Calculated density of states near the Fermi level and net spin moment per atom for crystals of four elements

The table below lists density of states near the Fermi level and net spin moment per atom for 6 crystals of four elements, all calculated with SCAN in VASP. All calculations start from structures already relaxed with PBE+D3(BJ).

```
crystal    structure  DOS within 0.2 eV of the Fermi level (states/eV per atom)  net moment per atom (μB)
TaReTeSe3       P3m1                                                       0.78                     0.000
TaReSe2S2       P3m1                                                       0.71                     0.000
ReMoTeS3        P3m1                                                       0.35                     0.090
ReWTeS3         P3m1                                                       0.31                     0.088
VAlAs2I2          Cm                                                       0.14                     0.167
VWSe2S2         P3m1                                                       0.11                     0.155
```

Crystals with a higher density of states near the Fermi level mostly have a smaller net spin moment per atom, though not in every case. Not every crystal follows the trend. For ReMoTeS3 the density of states near the Fermi level is 0.35 states/eV per atom, higher than the 0.31 states/eV per atom of ReWTeS3, and still its net spin moment per atom (0.090 μB) is larger than that of ReWTeS3 (0.088 μB). Mean net spin moment per atom: 0.052 μB for the 3 crystals that contain selenium, 0.115 μB for all the others.

Some of the crystals listed exist only on paper, and calculations of this kind do not settle whether all of them can be made.